This table covers 8 lithium-doped crystals. Listed are change in volume per atom and substitution energy, calculated at the PET-MAD-S 1.6 level with UPET 0.3.1.

\begin{tabular}{lrrrr}
\hline
crystal & crystal structure & defect & change in volume (\%) & substitution energy (eV) \\
\hline
AuPd & P4/mmm & Li-doped, cell of 32 atoms & -0.382 & -1.5 \\
Be5Al4Fe2 & C2/m & Li-doped, cell of 33 atoms & 0.931 & 1.2 \\
Al3Ga2 & C2/m & Li-doped, cell of 40 atoms & -0.297 & -0.7 \\
HfBe2 & P6/mmm & Li-doped, cell of 36 atoms & 1.128 & 1.6 \\
MgSc & CsCl type & Li-doped, cell of 32 atoms & -0.465 & 0.5 \\
NaMo3Se3 & P6\_3/m & Li-doped, cell of 28 atoms & -0.182 & 0.4 \\
Cu5AgSn2 & Pmm2 & Li-doped, cell of 32 atoms & -0.920 & -0.8 \\
NaNbO3 & R3c & Li-doped, cell of 40 atoms & -0.773 & 0.0 \\
\hline
\end{tabular}

Of all entries, Li-doped HfBe2 shows the highest substitution energy and Li-doped AuPd the lowest: 1.6 eV against -1.5 eV. Substitution energy and change in volume per atom tend to rise together: where substitution energy is higher, change in volume per atom is usually larger. An exception: Li-doped MgSc has a substitution energy of 0.5 eV against -0.7 eV for Li-doped Al3Ga2, so the higher value, but a change in volume per atom of -0.465 % against -0.297 %, which is smaller. Defect energies are given for neutral defects, with atoms exchanged with the pure elements.